### Calculated density and longitudinal speed of sound for crystals that contain aluminium

For 10 crystals that contain aluminium the table gives density and longitudinal speed of sound. The numbers were calculated with SevenNet-l3i5, run in SevenNet.

| crystal | structure | density (g/cm³) | longitudinal speed of sound (km/s) |
|---|---|---|---|
| Ca3Al2GaSb | Imm2 | 3.2 | 4.41 |
| ZrAl3 | Cu3Au type | 4.1 | 5.79 |
| YScAl2O6 | R3 | 4.3 | 8.11 |
| AlGaCdTe4 | I-4 | 5.0 | 2.92 |
| AlGa3In2Sb6 | P3m1 | 5.1 | 3.20 |
| Al3BiO6 | Cm | 5.3 | 5.15 |
| AlGa3Ag4Te8 | C2 | 5.5 | 3.20 |
| Al3NiRhRu | P4mm | 7.2 | 6.14 |
| Mn2AlInCd2Cu2 | P4mm | 7.8 | 3.84 |
| Al3CoNiPt | P4mm | 8.5 | 5.23 |

The density spans from Ca3Al2GaSb, at 3.2 g/cm³, to Al3CoNiPt, at 8.5 g/cm³. In this table, longitudinal speed of sound and density show no clear relation. With longitudinal speed of sound values of 5.15 km/s and 5.23 km/s, Al3BiO6 and Al3CoNiPt are close. Their densities, 5.3 g/cm³ and 8.5 g/cm³, are far apart.